# Table of volume per atom, band gap and density for crystals with the half-Heusler structure

The table below lists the volume per atom, band gap and density of 12 crystals with the half-Heusler structure, which we calculate with revPBE in GPAW 26.7.0.

| crystal | volume per atom (Å³) | band gap (eV) | density (g/cm³) |
|---|---|---|---|
| LiZnP | 16.3 | 1.428 | 3.5 |
| NiMoSi | 14.9 | 0.000 | 6.8 |
| TiNiSi | 14.7 | 0.744 | 5.1 |
| YNiBi | 23.2 | 0.216 | 8.5 |
| TaNiSi | 15.4 | 0.000 | 9.6 |
| NiPtSi | 15.0 | 0.000 | 10.4 |
| ZrNiSn | 19.6 | 0.500 | 7.6 |
| LiZnAs | 18.3 | 0.482 | 4.5 |
| NbNiSi | 15.4 | 0.000 | 6.5 |
| LiMgP | 18.5 | 1.614 | 1.9 |
| YPtBi | 25.9 | 0.000 | 10.5 |
| HfNiSn | 19.4 | 0.382 | 10.2 |

Averaging the band gap gives 1.175 eV over the 3 crystals that contain lithium and 0.205 eV over the others. Crystals with a higher density mostly have a smaller band gap. Compare HfNiSn with NiMoSi: HfNiSn has the higher density, 10.2 g/cm³ against 6.8 g/cm³, while its band gap of 0.382 eV is larger than the 0.000 eV of NiMoSi. In most cases, the band gaps from revPBE come out smaller than measured.